Below are 13 crystals of three elements. Their minimum direct gaps come from calculations with PBE, run in VASP. The crystal structures were relaxed beforehand with PBEsol, a different method from the one used for these values. Keep in mind that the mean atomic mass is fixed by the formula. It is not an outcome of the calculations.

| crystal | minimum direct gap (eV) | mean atomic mass (u) |
|---|---|---|
| TiSi2C3 (I-4m2) | 0.8 | 23 |
| MgTi2O5 (Cmcm) | 2.9 | 25 |
| SiGeO4 (P-42_1m) | 2.9 | 27 |
| AlInO3 (P6_3/mmc) | 2.7 | 38 |
| SrCaO2 (P-6m2) | 3.4 | 40 |
| Y3AlN4 (R-3m) | 1.2 | 44 |
| ZrTiS4 (P-4m2) | 0.3 | 45 |
| Li3AuS2 (Ibam) | 2.0 | 47 |
| CsSb4F13 (I-4) | 4.8 | 48 |
| HfTiO4 (P2/c) | 3.0 | 48 |
| ZnCdO2 (Pmn2_1) | 0.1 | 52 |
| ZnBeTe2 (P-4m2) | 2.1 | 82 |
| Cs2BrCl (R-3m) | 4.6 | 95 |

CsSb4F13 has the largest minimum direct gap in the table, 4.8 eV. At the other end, ZnCdO2 has the smallest minimum direct gap, 0.1 eV. We find no clear trend connecting minimum direct gap and mean atomic mass for these crystals.